**Table of density and mean nearest-neighbour distance for crystals of space group R-3m**

For each of 11 crystals of space group R-3m, the table gives density and mean nearest-neighbour distance. Values are results of rev-vdW-DF2 calculations carried out with CP2K.

```
crystal    density (g/cm³)  mean nearest-neighbour distance (Å)
Hf3TiTe8               7.2                                2.854
K4HgP2                 2.8                                2.918
InCo3SnS2              7.1                                2.320
ScInN2                 6.4                                2.280
LiTiO2                 4.0                                2.071
Zr2Hf2CN3             10.3                                2.257
Cs4HgP2                4.2                                3.107
Zr4NbN5                7.4                                2.275
Rb4HgP2                3.6                                3.013
NaInH4                 3.4                                2.060
YGaN2                  6.4                                2.276
```

In these data the mean nearest-neighbour distance is not a useful indicator of the density. Going down the group with the other elements unchanged (K4HgP2 2.8 g/cm³, Rb4HgP2 3.6 g/cm³, Cs4HgP2 4.2 g/cm³), the density increases at each step.